Distance to the site's neighbours and density of states near the Fermi level of point defects in crystals that contain zirconium

I calculated distance to the site's neighbours and density of states near the Fermi level for 14 point defects in crystals that contain zirconium with PBEsol, using the unnamed plane-wave code. The results are collected in the table below.

```
crystal      crystal structure                                         defect  mean distance to neighbours (Å)  DOS within 0.4 eV of the Fermi level (states/eV per atom)
ZrAg                    P4/nmm                     Pd-doped, cell of 32 atoms                           3.0757                                                        0.5
ZrZn4Sb2As2             P4/mmm                     Bi-doped, cell of 36 atoms                           3.0352                                                        0.3
ZrTiTe2N                     –              Sb-doped, sheet, cell of 35 atoms                           2.7512                                                        0.5
ZrTe                   WC type                      P-doped, cell of 36 atoms                           2.7378                                                        0.3
ZrTiSi2                 Pmn2_1                     Ga-doped, cell of 32 atoms                           2.6670                                                        0.4
Zr3HfN4                   Imm2                                       12.5% Cl                           2.4576                                                        0.3
ZrHf7CN7                    Cm                      S-doped, cell of 32 atoms                           2.4300                                                        0.2
ZrHf2NbN4                 Cmmm                      F-doped, cell of 32 atoms                           2.4142                                                        0.3
ZrTi3N4                   C2/m                                       8.33% Pb                           2.3580                                                        0.4
ZrTaNb2N4                 P3m1                     Sb-doped, cell of 32 atoms                           2.3576                                                        0.3
ZrHf2C2                   R-3m                      B-doped, cell of 35 atoms                           2.3426                                                        0.5
ZrN                       Immm  25% Hf, +3% biaxial strain in the (110) plane                           2.2913                                                        0.3
ZrFe4P2               P4_2/mnm                      O-doped, cell of 28 atoms                           2.2566                                                        1.0
ZrHfN                   Pmn2_1                     Nb-doped, cell of 24 atoms                           2.2007                                                        0.4
```

I see no clear relation between the density of states near the Fermi level and the distance to the site's neighbours in this table. The 8 crystals that contain nitrogen have a mean distance to the site's neighbours of 2.4076 Å. The others have a mean of 2.6858 Å.